**Effective electron mass, shear modulus, density and bulk modulus in crystals that contain manganese**

Below are 6 crystals that contain manganese. For each, the table gives effective electron mass, shear modulus, density and bulk modulus, calculated with PBEsol in GPAW 26.7.0.

| crystal | structure | electron mass (mₑ) | shear modulus (GPa) | density (g/cm³) | bulk modulus (GPa) |
|---|---|---|---|---|---|
| CsKMnH6 | F-43m | 2.912 | 6 | 2.527 | 14.54 |
| MnInF3 | R3m | 0.424 | 19 | 4.947 | 63.45 |
| CsRbMnH6 | F-43m | 2.799 | 6 | 2.888 | 13.98 |
| CsMnH3 | cubic perovskite | 0.323 | 31 | 4.570 | 42.48 |
| MnCd2S3 | Imm2 | 0.074 | 17 | 4.472 | 64.00 |
| RbMnF3 | cubic perovskite | 0.466 | 30 | 4.302 | 70.45 |

Shear modulus and density tend to move together. Where the shear modulus is higher, the density is mostly higher. CsMnH3 goes against this. Its shear modulus is higher than that of MnInF3, 31 GPa against 19 GPa. Yet its density is lower: 4.570 g/cm³ against 4.947 g/cm³.